Films that contain arsenic: work function, band gap and surface energy

For 16 films that contain arsenic, we compute the work function, band gap and surface energy with r2SCAN, using GPAW 26.7.0, and collect the results in the table below.

```
crystal         crystal structure    film  work function (eV)  band gap (eV)  surface energy (J/m²)
FeAs2(100)                   Pnnm  10.5 Å                4.86            0.0                    2.3
NiAs2(100)                   Pnnm   9.5 Å                4.87            0.0                    1.3
TaNbAsP(010)                 Imm2   8.5 Å                4.68            0.0                    2.7
SnAs(110)               rock salt   8.1 Å                4.95            0.0                    0.5
CaPd2As2(100)              I4/mmm   8.6 Å                4.14            0.0                    0.9
YAs(001)                rock salt  11.5 Å                3.88            0.0                    0.7
B3Sb2As(100)                 Imm2   5.4 Å                5.39            0.0                    1.3
B3SbAs2(11-20)               P3m1   5.2 Å                5.36            0.0                    1.4
RuAs4(010)                 P2_1/c   5.1 Å                4.68            0.0                    0.8
V2AsC(11-20)             P6_3/mmc   6.1 Å                4.57            0.0                    2.3
TaAsP(100)                   C2/m  12.0 Å                4.79            0.0                    1.7
CdSnAs2(11-20)               R-3m   6.0 Å                4.60            0.0                    0.7
ScAs(001)               rock salt   8.1 Å                4.07            0.0                    0.7
NiAs(10-10)             NiAs type   6.2 Å                5.08            0.0                    1.0
Cu2AsCl(11-20)               P3m1  10.0 Å                5.31            0.0                    0.0
Cu2As(100)                 P4/nmm   5.6 Å                4.96            0.0                    0.9
```

At 2.7 J/m², the surface energy of TaNbAsP(010) is the highest surface energy in the table. The lowest surface energy belongs to Cu2AsCl(11-20), with 0.0 J/m². In this table, the work function and the surface energy show no clear relation. The work function is almost the same for B3SbAs2(11-20) (5.36 eV) and Cu2AsCl(11-20) (5.31 eV). Their surface energies, 1.4 J/m² and 0.0 J/m², are clearly different.